For 7 films with (100) faces that contain tin, the work function, mean nearest-neighbour distance and surface energy were calculated with PBEsol, using Quantum ESPRESSO. The results are collected in the table that follows.

| crystal | crystal structure | film | work function (eV) | mean nearest-neighbour distance (Å) | surface energy (J/m²) |
|---|---|---|---|---|---|
| SnPb(100) | Pmma | 9.5 Å | 4.1 | 2.8854 | 0.5 |
| Mn2FeSn(100) | Ama2 | 4.2 Å | 4.5 | 2.5209 | 1.7 |
| CaMnSn(100) | P4/nmm | 11.1 Å | 3.5 | 2.8088 | 1.0 |
| Ni2CuSn(100) | Ama2 | 8.5 Å | 4.8 | 2.5197 | 1.4 |
| PdSn(100) | Pnma | 12.3 Å | 4.4 | 2.6668 | 1.4 |
| LaSn2(100) | Cmmm | 4.5 Å | 3.3 | 3.0870 | 1.0 |
| CuAu3Sn4(100) | C2/m | 5.4 Å | 4.6 | 2.6529 | 1.0 |

The largest work function in the table belongs to Ni2CuSn(100) (4.8 eV), the smallest to LaSn2(100) (3.3 eV). As a rule, though not without exceptions, the work function falls as the mean nearest-neighbour distance rises. The tendency does not hold everywhere. For SnPb(100), the mean nearest-neighbour distance is 2.8854 Å, above the 2.8088 Å of CaMnSn(100), but the work function of SnPb(100), 4.1 eV, is larger than that of CaMnSn(100), 3.5 eV.